I calculated the Young's modulus, mean nearest-neighbour distance and minimum optical phonon frequency of 10 crystals of three elements with PET-MAD-S 1.6 in UPET 0.3.1 and list the results in the table below.

| crystal | Young's modulus (GPa) | mean nearest-neighbour distance (Å) | min. optical phonon at Γ (cm⁻¹) |
|---|---|---|---|
| RuWO4 (Cmmm) | 253.64 | 1.9561 | 128.2 |
| Ti2WGe6 (C222) | 228.50 | 2.6336 | 111.9 |
| GaIn3N4 (Pm) | 168.60 | 2.0626 | 87.2 |
| NbAl2Ir (P4/mmm) | 150.95 | 2.7507 | 84.5 |
| TaPtSi2 (Pmn2_1) | 117.62 | 2.5459 | 82.0 |
| Bi2TeO2 (I4/mmm) | 88.97 | 2.5589 | 32.5 |
| Ge4SnC (P3m1) | 86.94 | 2.2725 | 45.0 |
| In6SbAs5 (Pm) | 59.91 | 2.6524 | 36.3 |
| ZnPb3Te4 (Cmmm) | 49.97 | 3.0988 | -58.1 |
| Cd3Hg5S8 (P3m1) | 35.43 | 2.5578 | 13.2 |

I observe a tendency for the minimum optical phonon frequency to increase along with the Young's modulus, with some exceptions. An exception: Bi2TeO2 has a higher Young's modulus than Ge4SnC (88.97 GPa against 86.94 GPa), yet its minimum optical phonon frequency of 32.5 cm⁻¹ is lower than the 45.0 cm⁻¹ of Ge4SnC. RuWO4 shows the highest Young's modulus in the table, 253.64 GPa, while Cd3Hg5S8 shows the lowest, 35.43 GPa.

Where a phonon frequency in this table is negative, it represents an imaginary mode. I take this as evidence that the structure is not stable in this form.